Minimum direct gap, electron affinity and ionisation energy in films with (010) faces

Here are 14 films with (010) faces, each with its minimum direct gap, electron affinity and ionisation energy. None of these numbers is measured. They come from HSE06 calculations that I ran in the unnamed code. All structures were first relaxed with PBEsol, and the calculations start from those.

```
crystal          crystal structure                    film  minimum direct gap (eV)  electron affinity (eV)  ionisation energy (eV)
ScInN2(010)                      –  8 Å, Sc at the surface                    0.649                    3.92                     4.5
Nb2Te3(010)                   C2/m                   3.6 Å                    0.714                    4.41                     5.0
GeSn2N4(010)                P2_1/m                   8.3 Å                    1.110                    5.17                     6.3
PbO2(010)                        –  15 Å, O at the surface                    1.116                    7.50                     8.5
ZrInAgTe3(010)              P2_1/m                   8.2 Å                    1.230                    4.14                     5.3
Ga2HgSe2(010)                 C2/m                   9.3 Å                    1.436                    3.87                     5.2
Hg3SeS2(010)                    Cm                   6.3 Å                    1.634                    4.30                     5.9
Sc3GaIn2N6(010)               C2/m                   9.6 Å                    1.638                    2.93                     4.6
AlIn4Sb2P3(010)                 Cm                   8.5 Å                    1.682                    3.73                     5.4
Cd4Se3S(010)                    Cm                  10.6 Å                    2.424                    3.98                     6.4
MgZnO2(010)                   C2/m                   6.0 Å                    2.573                    3.16                     5.7
Na2GaCoO4(010)                C2/m                   5.9 Å                    3.019                    2.36                     5.4
TiO2(010)                     Pnma                   7.5 Å                    4.971                    3.86                     8.8
Sc2TiSiO7(010)                  Cm                  13.0 Å                    5.656                    1.69                     7.3
```

The minimum direct gaps range from 0.649 eV for ScInN2(010) up to 5.656 eV for Sc2TiSiO7(010). The minimum direct gap and the electron affinity largely move against each other: the larger the one, the smaller the other, as a rule. The rule does not hold for PbO2(010) compared with ScInN2(010). Its minimum direct gap is larger (1.116 eV versus 0.649 eV), but its electron affinity is larger (7.50 eV versus 3.92 eV). A second exception involves TiO2(010) and Sc3GaIn2N6(010): TiO2(010) has the larger minimum direct gap (4.971 eV against 1.638 eV), yet its electron affinity of 3.86 eV is larger than the 2.93 eV of Sc3GaIn2N6(010). GeSn2N4(010) and PbO2(010) have almost the same minimum direct gap, 1.110 eV and 1.116 eV, but clearly different electron affinities: 5.17 eV and 7.50 eV.